### Effective electron mass and band gap of crystals that contain tantalum

The numbers in this table are calculated, not measured: effective electron mass and band gap for 12 crystals that contain tantalum, from GLLB-SC runs in GPAW 26.7.0. Before these calculations, all structures had been relaxed with PBEsol.

| crystal | electron mass (mₑ) | band gap (eV) |
|---|---|---|
| YTaO4 (P2/c) | 2.24 | 6.66 |
| ScTa2AlO8 (P2) | 1.74 | 6.28 |
| YTaO4 (P2_1) | 1.76 | 5.50 |
| MgTa2O6 (P4_2/mnm) | 1.96 | 5.30 |
| RbLiTa2O6 (R32) | 0.60 | 4.66 |
| Ta2O5 (Pmmn) | 0.56 | 4.46 |
| TaAgO3 (cubic perovskite) | 0.37 | 3.49 |
| TaNbSb2O10 (Pm) | 0.58 | 3.39 |
| TaPb2BiO6 (Amm2) | 0.69 | 3.06 |
| TaAsO4 (Cmmm) | 0.48 | 1.90 |
| TaFeSb (half-Heusler) | 0.37 | 1.69 |
| TaCuS3 (Pnma) | 0.92 | 0.95 |

Roughly speaking, effective electron mass follows band gap: a larger band gap mostly goes with a larger effective electron mass. Compare TaAgO3 with TaCuS3: band gap is 3.49 eV and 0.95 eV, effective electron mass is 0.37 mₑ and 0.92 mₑ. So TaAgO3 has the larger band gap but the smaller effective electron mass. The band gap runs from 0.95 eV for TaCuS3 up to 6.66 eV for YTaO4 (P2/c).